A look at density, density of states near the Fermi level, formation energy and mean nearest-neighbour distance in crystals that contain hydrogen

For 8 crystals that contain hydrogen, we calculated the density, density of states near the Fermi level, formation energy and mean nearest-neighbour distance with PBEsol, using ABINIT 10.8.3, and gathered the results in the table.

\begin{tabular}{lrrrr}
\hline
crystal & density (g/cm³) & DOS within 0.2 eV of the Fermi level (states/eV per atom) & formation energy (eV/atom) & mean nearest-neighbour distance (Å) \\
\hline
NiH (rock salt) & 8.028 & 0.394 & -0.14 & 1.83 \\
ScTiH4 (R-3m) & 3.435 & 0.330 & -0.66 & 1.92 \\
ScHfH4 (R-3m) & 7.317 & 0.214 & -0.70 & 2.02 \\
HfH2 (I4/mmm) & 11.790 & 0.169 & -0.58 & 2.03 \\
ScZrH4 (R-3m) & 4.373 & 0.252 & -0.73 & 2.05 \\
ZrH2 (I4/mmm) & 5.778 & 0.194 & -0.67 & 2.07 \\
GaSiPbH (P3m1) & 7.112 & 0.156 & 0.24 & 2.09 \\
AlGePbH (P3m1) & 6.963 & 0.119 & 0.14 & 2.11 \\
\hline
\end{tabular}

Of all the crystals here, NiH has the highest density of states near the Fermi level (0.394 states/eV per atom) and AlGePbH the lowest (0.119 states/eV per atom). A higher density of states near the Fermi level mostly comes with a smaller mean nearest-neighbour distance.

The trend does not hold for ScZrH4 and ScHfH4. With 0.252 states/eV per atom against 0.214 states/eV per atom, ScZrH4 is the one whose density of states near the Fermi level is higher, but its mean nearest-neighbour distance is larger (2.05 Å against 2.02 Å). The series ScTiH4 0.330 states/eV per atom, ScZrH4 0.252 states/eV per atom, ScHfH4 0.214 states/eV per atom changes just one element, moving down a group, and the density of states near the Fermi level decreases at every step.